### Table of density of states near the Fermi level and maximum atomic spin moment for films with (001) faces

Using VASP with r2SCAN, I obtained density of states near the Fermi level and maximum atomic spin moment for 16 films with (001) faces. These are listed in the table. The crystal structures were relaxed beforehand with PBEsol.

```
crystal      crystal structure                     film  DOS within 0.2 eV of the Fermi level (states/eV per atom)  max. spin moment of an atom (μB)
MnAu2(001)              I4/mmm                    4.3 Å                                                      0.277                              4.29
MnAlGe(001)             P4/nmm                    5.8 Å                                                      0.469                              3.37
FeCo(001)                 Cmme                    7.9 Å                                                      0.780                              2.87
MgMnGe(001)             P4/nmm                   19.3 Å                                                      0.514                              2.75
MnFe2(001)                Fmmm                   11.9 Å                                                      0.925                              2.62
CoRh(001)                 P2/m                   12.6 Å                                                      1.022                              2.13
FeB(001)                  Cmcm                    4.4 Å                                                      0.667                              2.11
CoIr2(001)                C2/c                   10.8 Å                                                      1.129                              1.94
CoNi4(001)                C2/m                   15.7 Å                                                      1.178                              1.90
CoCu2(001)              I4/mmm                    5.5 Å                                                      0.686                              1.85
CoRu3(001)                C2/m                    9.1 Å                                                      1.069                              1.69
VO2(001)              P4_2/mnm                    5.6 Å                                                      0.384                              1.14
Ti2Co(001)              I4/mmm                    9.5 Å                                                      1.248                              1.07
CoS2(001)                 Pa-3                   10.8 Å                                                      0.273                              1.01
TiAu2(001)                   –  13 Å, Au at the surface                                                      0.767                              0.71
HfTiZn(001)                  –  11 Å, Hf at the surface                                                      0.665                              0.17
```

No clear connection between the maximum atomic spin moment and the density of states near the Fermi level shows up in these results.